For 8 crystals that contain strontium, the band gaps were calculated at the HSE06 level in VASP. The results are tabulated below. Before these calculations, all structures were relaxed with PBEsol. The mean atomic mass listed was obtained from the formula of each crystal.

```
crystal             mean atomic mass (u)  band gap (eV)
SrTiO3 (R3c)                        36.7           3.63
SrTiO3 (I4/mcm)                     36.7           3.43
SrMoO3 (I4/mcm)                     46.3           0.00
BaSrPb2O6 (Imm2)                    73.5           0.93
SrPbAsI (Pmm2)                     124.2           0.64
Sr2ScTaO6 (P4/mmm)                  49.7           2.63
BaSrSbCl (P4/mmm)                   95.5           0.24
BaSr2Ti3O9 (P-3m1)                  40.0           3.25
```

In most cases, the crystals with the higher mean atomic mass showed the smaller band gap. The trend did not hold for BaSrPb2O6 compared with SrMoO3. Although BaSrPb2O6 had the higher mean atomic mass (73.5 u versus 46.3 u), its band gap (0.93 eV) was larger than that of SrMoO3 (0.00 eV). The upper end of the band gap range was 3.63 eV, for SrTiO3 (R3c). The lower end was 0.00 eV, for SrMoO3. The 3 crystals that contain titanium had a mean band gap of 3.44 eV, the others one of 0.89 eV.